Results for crystals of space group Pm-3m: bulk modulus and volume per atom

The table gives bulk modulus and volume per atom for 7 crystals of space group Pm-3m, calculated with PBEsol in VASP.

```
crystal,bulk modulus (GPa),volume per atom (Å³)
NbW3C4,375.0,10.4
Nb3VC4,318.1,10.5
Ta4N,257.1,15.4
YRh3C,221.7,14.0
Pb4Se3S,55.0,27.8
ZnSn3Te4,49.8,29.1
KNa3H4,20.9,16.2
```

Crystals with a higher bulk modulus mostly have a smaller volume per atom. Ta4N goes against this. Its bulk modulus is higher than that of YRh3C (257.1 GPa against 221.7 GPa), yet its volume per atom is larger (15.4 Å³ against 14.0 Å³). Mean volume per atom: 11.6 Å³ for the 3 crystals that contain carbon, 22.1 Å³ for the rest. The smallest volume per atom is that of NbW3C4, 10.4 Å³. The largest is that of ZnSn3Te4, 29.1 Å³.